Record of density and volume per atom for crystals that contain copper

Runs in VASP with r2SCAN gave the density and volume per atom of the 6 crystals that contain copper listed in the table.

| crystal | density (g/cm³) | volume per atom (Å³) |
|---|---|---|
| Al2CuAuTe4 (I-4) | 6.0 | 28.6 |
| Cu2HgSiTe3Se (P1) | 6.4 | 26.7 |
| InCuNF (P3m1) | 5.8 | 15.3 |
| Al3Cu2Rh (Fmm2) | 6.3 | 13.7 |
| CuIr (P4/mmm) | 16.2 | 13.1 |
| Co3Cu (P-6m2) | 9.1 | 10.9 |

Crystals with a larger volume per atom mostly had a lower density. Against this tendency, the density of Al2CuAuTe4 (6.0 g/cm³) was higher than that of InCuNF (5.8 g/cm³), even though Al2CuAuTe4 had the larger volume per atom (28.6 Å³ against 15.3 Å³). The mean atomic mass of Al2CuAuTe4 was 103.11 u, that of InCuNF 52.84 u. This higher mass outweighed the larger volume per atom of Al2CuAuTe4, so Al2CuAuTe4 came out denser. Density being mean atomic mass over volume per atom, nothing else was needed to explain it. The volume per atom was largest for Al2CuAuTe4 (28.6 Å³) and smallest for Co3Cu (10.9 Å³).